Calculated electronic permittivity, mean nearest-neighbour distance and static permittivity across crystals of three elements

The values of electronic permittivity, mean nearest-neighbour distance and static permittivity in the table come from SG4 calculations in VASP 6.6.1 on 12 crystals of three elements.

```
crystal,electronic relative permittivity,mean nearest-neighbour distance (Å),static relative permittivity
MgGeN2 (I-42d),5.137,1.9210,9.3
Al3InO4 (Amm2),4.659,1.9346,9.6
SrAs2O6 (P-31m),3.501,1.9264,10.1
AlAgO2 (R-3m),5.993,1.9609,10.9
Ba2Cu2O3 (C2/m),4.666,1.9875,11.0
SrBi2O6 (P-31m),4.388,2.1705,11.7
BaSrTe2 (R-3m),6.399,3.3597,12.1
Ca2MgO3 (P-3m1),3.770,2.2801,14.6
SrSiO3 (cubic perovskite),3.988,1.9788,19.2
TiZnO3 (R-3),5.878,1.9018,25.4
LaAlO3 (R-3c),4.784,2.0139,27.1
BaZrO3 (cubic perovskite),4.938,2.2639,71.0
```

The electronic permittivity does not follow the static permittivity in any clear way here. The electronic permittivity reaches its maximum for BaSrTe2 (6.399) and its minimum for SrAs2O6 (3.501). A static permittivity of 10.9 for AlAgO2 and 11.0 for Ba2Cu2O3 puts the two close together, but the electronic permittivity sets them apart: 5.993 against 4.666.